Exercise: comparing ionisation energy and electron affinity across films that contain nitrogen

For this exercise, 7 films that contain nitrogen were calculated with PW91 in SIESTA, and the table gives their ionisation energy and electron affinity. These calculations start from structures that had already been relaxed with PBE.

```
crystal	crystal structure	film	ionisation energy (eV)	electron affinity (eV)
Ti2N2O(010)	Cmc2_1	6.1 Å	4.50	2.40
ScN(001)	rock salt	9.0 Å	3.28	3.20
Sc2GaN3(10-10)	P-3m1	8.2 Å	4.02	3.23
Nb3N5(001)	Cmcm	15.5 Å	4.58	3.71
ZnSiN2(11-20)	R3m	7.7 Å	5.42	4.16
InBPN(11-20)	P3m1	10.1 Å	4.58	4.22
GaInN2(11-20)	R3m	5.1 Å	5.02	4.44
```

On the whole, a larger electron affinity goes with a higher ionisation energy in this table. Check ScN(001) and Ti2N2O(010) for yourself. ScN(001) has the larger electron affinity (3.20 eV, against 2.40 eV for Ti2N2O(010)), yet its ionisation energy (3.28 eV) is lower than that of Ti2N2O(010) (4.50 eV). Looking down the electron affinity column, the largest value belongs to GaInN2(11-20) (4.44 eV) and the smallest to Ti2N2O(010) (2.40 eV).